The following table summarises gap between filled and empty levels, distance to the site's neighbours and change in volume per atom for 15 point defects in crystals that contain silicon. The values were computed in the unnamed code at the r2SCAN+D3(BJ) level.

```
crystal     crystal structure                      defect  gap between filled and empty levels (eV)  mean distance to neighbours (Å)  change in volume (%)
SiO2                     C2/c  Br-doped, cell of 36 atoms                                      2.10                             2.54                 10.54
Si3N4                  P6_3/m   C-doped, cell of 42 atoms                                      1.67                             1.81                  0.96
CdSiP2                  I-42d  Ge-doped, cell of 32 atoms                                      1.57                             2.32                  0.69
ZnSiP2                  I-42d                      10% Sn                                      1.55                             2.47                  1.79
ZnCdSi2As4                I-4  Hg-doped, cell of 64 atoms                                      1.29                             2.62                  0.70
SiB3                     Imma  Se-doped, cell of 64 atoms                                      1.19                             2.06                  0.99
ZnCu2SiS4              Pmn2_1  Ga-doped, cell of 32 atoms                                      0.22                             2.45                  1.23
BaSi2                  P4_332  Sn-doped, cell of 48 atoms                                      0.17                             2.64                  1.31
InSiTe3                 P-31m   P-doped, cell of 30 atoms                                      0.00                             2.21                 −2.21
Si3SnC4                 P-43m  Bi-doped, cell of 64 atoms                                      0.00                             2.15                  0.48
SiSe2                    Ibam  In-doped, cell of 48 atoms                                      0.00                             2.58                  0.79
In2Si2O7                Fd-3m   H-doped, cell of 44 atoms                                      0.00                             2.00                 −0.06
Si3Ge3Sn2                P3m1                    12.5% In                                      0.00                             2.54                 −0.36
RuSi                    P2_13  Tc-doped, cell of 32 atoms                                      0.00                             2.68                  0.17
SiC                  wurtzite  Cu-doped, cell of 72 atoms                                      0.00                             2.00                  0.44
```

A general tendency is seen: as the gap between filled and empty levels becomes larger, the change in volume per atom mostly becomes larger too. One departure from this is found for Ge-doped CdSiP2 compared with Sn-doped BaSi2. The gap between filled and empty levels is larger for Ge-doped CdSiP2 (1.57 eV against 0.17 eV), but the change in volume per atom is smaller (0.69 % against 1.31 %).